Collected below are the minimum optical phonon frequency, volume per atom and maximum zone-centre phonon frequency without LO shift of 8 crystals that contain aluminium, obtained from PBEsol calculations carried out with SIESTA.

```
crystal            min. optical phonon at Γ (cm⁻¹)  volume per atom (Å³)  max. phonon at Γ, no LO shift (cm⁻¹)
AlGa2Sb3 (I-4m2)                                52                29.269                                 331.1
CsZn2Al2 (I4/mmm)                               44                23.813                                 246.4
ScAlSeS2 (P2/m)                                 66                21.381                                 430.5
AlInAu6 (P4/mmm)                                49                17.447                                 213.0
ZnAl2 (CdI2 type)                               94                15.331                                 291.3
Al2PtRh (P4/mmm)                               103                13.862                                 394.3
Al2CoAg (P4/mmm)                                95                13.706                                 355.7
AlCu (WC type)                                 183                13.149                                 335.1
```

The largest volume per atom in the table, 29.269 Å³, belongs to AlGa2Sb3, whereas AlCu has the smallest, 13.149 Å³. A higher minimum optical phonon frequency generally goes along with a smaller volume per atom in this table. The tendency is not without exceptions. Thus AlGa2Sb3 has a higher minimum optical phonon frequency than CsZn2Al2 (52 cm⁻¹ against 44 cm⁻¹), yet its volume per atom is larger: 29.269 Å³ compared with 23.813 Å³.